**Calculated defect formation energy, maximum shift of a host atom and outward shift of the neighbours of point defects in crystals that contain cadmium**

For 7 point defects in crystals that contain cadmium, the table gives the defect formation energy, maximum shift of a host atom and outward shift of the neighbours as calculated with PET-OMat-S in UPET.

```
crystal,crystal structure,defect,defect formation energy (eV),max. shift of a host atom (Å),mean outward shift of neighbours (Å)
MgCdSn2O6,R3,"Cd vacancy, cell of 39 atoms",5.315,0.177,0.07
Li2ZnCdP2,R3m,"P vacancy (next to 1 Cd, 4 Li and 3 Zn), cell of 23 atoms",2.530,0.371,-0.02
Zn2Cd4Se3S3,P3m1,"Cd vacancy (site 4 of 4), cell of 35 atoms",3.499,0.122,-0.04
CdHgS2,Cm,"S vacancy (site 1 of 6), cell of 35 atoms",1.647,0.757,-0.10
ZnCd3S4,P-43m,"S vacancy, cell of 31 atoms",2.459,0.578,-0.22
MgCd2S3,P3m1,"S vacancy (next to 4 Cd), cell of 23 atoms",2.721,0.686,-0.28
MgCd2SeS2,Cm,"Se vacancy, −2.4% biaxial strain in the (11-20) plane, cell of 23 atoms",2.202,0.701,-0.32
```

In the table, the Cd vacancy in MgCdSn2O6 has the highest defect formation energy, at 5.315 eV, and the S vacancy in CdHgS2 has the lowest defect formation energy, at 1.647 eV. In most cases, a crystal whose maximum shift of a host atom is larger has a lower defect formation energy. An exception: the Cd vacancy in MgCdSn2O6, with a larger maximum shift of a host atom than the Cd vacancy in Zn2Cd4Se3S3 (0.177 Å against 0.122 Å), has a defect formation energy of 5.315 eV, which is higher than the 3.499 eV of the Cd vacancy in Zn2Cd4Se3S3.